**The calculated Fermi velocity and density of states near the Fermi level of a set of crystals of space group R3m that contain nitrogen**

Using MS2 in VASP 6.6.1, we calculated the Fermi velocity and density of states near the Fermi level of 11 crystals of space group R3m that contain nitrogen, and the results are collected in the table below. The structures used here come from an earlier relaxation with PBEsol, a different method from the one used for the values. The mean atomic mass needs no calculation of this kind, as it follows from the formula alone.

| crystal | mean Fermi velocity (×10⁵ m/s) | mean atomic mass (u) | DOS within 0.2 eV of the Fermi level (states/eV per atom) |
|---|---|---|---|
| HfWCN | 6.86 | 97 | 0.3 |
| HfMoCN | 5.41 | 75 | 0.4 |
| ZrHfCN | 8.80 | 74 | 0.2 |
| GaInAsN | 4.31 | 68 | 0.3 |
| HfCrCN | 4.29 | 64 | 0.3 |
| HfVCN | 4.30 | 64 | 0.4 |
| HfTiCN | 7.11 | 63 | 0.3 |
| AlCuIN | 4.12 | 58 | 0.4 |
| ZrNbCN | 6.88 | 53 | 0.3 |
| AlCuBrN | 3.24 | 46 | 0.4 |
| AlCuNCl | 2.48 | 35 | 0.4 |

A higher Fermi velocity tends to go with a lower density of states near the Fermi level in this table. The comparison of HfMoCN with HfCrCN goes against the trend. With 5.41 ×10⁵ m/s to 4.29 ×10⁵ m/s, HfMoCN has the higher Fermi velocity, but with 0.4 states/eV per atom to 0.3 states/eV per atom, its density of states near the Fermi level is the higher of the two.